This table covers 10 crystals that contain germanium. Its columns hold the formation energy and density, which we obtain from r2SCAN calculations in the unnamed plane-wave code.

```
crystal	structure	formation energy (eV/atom)	density (g/cm³)
GeSn	P-3m1	0.1451	5.47
LaCo2Ge	R-3m	-0.2510	7.66
Si2GeC	P3m1	0.3219	3.84
Ga2Ni9Ge	P-3m1	-0.2671	9.26
GeSn3O8	P2/m	-1.8211	6.77
CoGe	P2_13	-0.0350	9.10
Ge2Sn	C2/m	0.0386	5.47
Si5Ge2SnC4	P3m1	0.3092	4.35
SiGe2Sn	I2_12_12_1	0.0655	4.88
VGe2	P6_222	-0.1287	7.53
```

On the whole, the crystals with the higher formation energy have the lower density. The tendency fails for CoGe against GeSn3O8: the formation energy of CoGe is higher (-0.0350 eV/atom versus -1.8211 eV/atom), and still its density is higher (9.10 g/cm³ versus 6.77 g/cm³). If we take the 3 crystals that contain silicon, their formation energy averages 0.2322 eV/atom. The rest average -0.3313 eV/atom.